We calculated the outward shift of the neighbours and maximum shift of a host atom of 9 point defects in crystals that contain sulfur. The method was PET-OMAD-S. The program was UPET 0.3.1. The results are collected in the table below.

| crystal | crystal structure | defect | mean outward shift of neighbours (Å) | max. shift of a host atom (Å) |
|---|---|---|---|---|
| Sn4TeS7 | – | S vacancy (site 3 of 3), sheet, cell of 35 atoms | 0.34 | 0.34 |
| MgZnCd2TeS3 | Pm | Cd-on-Zn antisite, cell of 32 atoms | 0.16 | 0.18 |
| Hf3As2S3 | P-62m | S vacancy, cell of 23 atoms | 0.15 | 0.18 |
| Pb4TeSeS2 | P2/m | Te-on-S antisite (site 1 of 2), cell of 32 atoms | 0.14 | 0.16 |
| Zn4TeSe2S | P-42m | Se-on-S antisite, cell of 32 atoms | 0.10 | 0.10 |
| ZnCdSeS | Pmm2 | Se-on-S antisite, +0.75% biaxial strain in the (100) plane, cell of 32 atoms | 0.09 | 0.10 |
| Zn3SeS2 | C222_1 | Se-on-S antisite (site 2 of 2), cell of 24 atoms | 0.08 | 0.09 |
| Ge2SeS | – | S-on-Se antisite, sheet, cell of 32 atoms | -0.05 | 0.10 |
| Zn3CdS4 | P-43m | Zn-on-Cd antisite, cell of 32 atoms | -0.15 | 0.15 |

There is a tendency in the table. Crystals with a larger outward shift of the neighbours generally show a larger maximum shift of a host atom. It holds for most crystals, but not necessarily for all. Not every crystal follows this trend. Compare the Se-on-S antisite in Zn4TeSe2S with the Zn-on-Cd antisite in Zn3CdS4. The Se-on-S antisite in Zn4TeSe2S has the larger outward shift of the neighbours of the two, 0.10 Å against -0.15 Å. Yet its maximum shift of a host atom is smaller, 0.10 Å against 0.15 Å.